### Values of ionisation energy and electron affinity in films with (001) faces

For 8 films with (001) faces, the ionisation energy and electron affinity given below were calculated with LDA using CP2K. The geometries used here come from an earlier relaxation with PBE.

<table>
<tr><th>crystal</th><th>crystal structure</th><th>film</th><th>ionisation energy (eV)</th><th>electron affinity (eV)</th></tr>
<tr><td>ScN(001)</td><td>rock salt</td><td>6.8 Å</td><td>3.93</td><td>3.9</td></tr>
<tr><td>Si(001)</td><td>Ia-3</td><td>13.3 Å, H-capped</td><td>4.17</td><td>4.1</td></tr>
<tr><td>Ge(001)</td><td>P4_32_12</td><td>7.1 Å, H-capped</td><td>4.83</td><td>3.4</td></tr>
<tr><td>Ti3S2O4(001)</td><td>–</td><td>9 Å, S at the surface</td><td>6.21</td><td>5.7</td></tr>
<tr><td>Al2O3(001)</td><td>C2/m</td><td>11.0 Å</td><td>6.88</td><td>4.3</td></tr>
<tr><td>TiO2(001)</td><td>C2/m</td><td>12.7 Å</td><td>7.25</td><td>4.9</td></tr>
<tr><td>NaVO3(001)</td><td>C2/c</td><td>5.6 Å</td><td>7.49</td><td>4.4</td></tr>
<tr><td>CuAgF4(001)</td><td>P2_1/c</td><td>5.7 Å</td><td>7.52</td><td>7.4</td></tr>
</table>

The ionisation energy and the electron affinity tend to rise together in this table. NaVO3(001) has a higher ionisation energy than Ti3S2O4(001) (7.49 eV against 6.21 eV), yet its electron affinity is smaller, at 4.4 eV against 5.7 eV. NaVO3(001) and CuAgF4(001) have nearly the same ionisation energy (7.49 eV and 7.52 eV) but clearly different values of the electron affinity, at 4.4 eV and 7.4 eV.